### Values of elastic constant C33, Debye temperature and elastic constant C13 in crystals of space group R-3m

For 14 crystals of space group R-3m, the table reports the elastic constant C33, Debye temperature and elastic constant C13 as calculated with SevenNet-l3i5 in SevenNet.

```
crystal    C33 (GPa)  elastic Debye temperature (K)  C13 (GPa)
NiRuGe4          172                         132.48        112
Pd3Bi2Se2        147                         170.59         58
MgGa3Ni4         205                         223.57        101
Sn2SeS3           69                         224.01         19
Cu3Ag2           172                         249.98         79
InFe6Si          255                         290.60        102
Co6Cu            330                         424.30         67
Zr5Al2C3         198                         475.49         81
Hf4VC5           448                         549.21        148
CrMoC2           380                         562.15        274
Zr4NbN5          360                         574.89        192
AlCuO2           519                         585.16         95
Mg4Zn3O7         287                         620.83         91
TiCrC2           385                         748.21        179
```

Crystals with a higher Debye temperature tend to have a higher elastic constant C33 as well, though not in every case. One exception involves Mg4Zn3O7 and Hf4VC5. The Debye temperature of Mg4Zn3O7 (620.83 K) exceeds that of Hf4VC5 (549.21 K), while its elastic constant C33 (287 GPa) is lower than that of Hf4VC5 (448 GPa).

Of all entries, TiCrC2 has the highest Debye temperature (748.21 K) and NiRuGe4 the lowest Debye temperature (132.48 K). The mean Debye temperature is 583.76 K for the 4 crystals that contain carbon and 349.64 K for all other entries.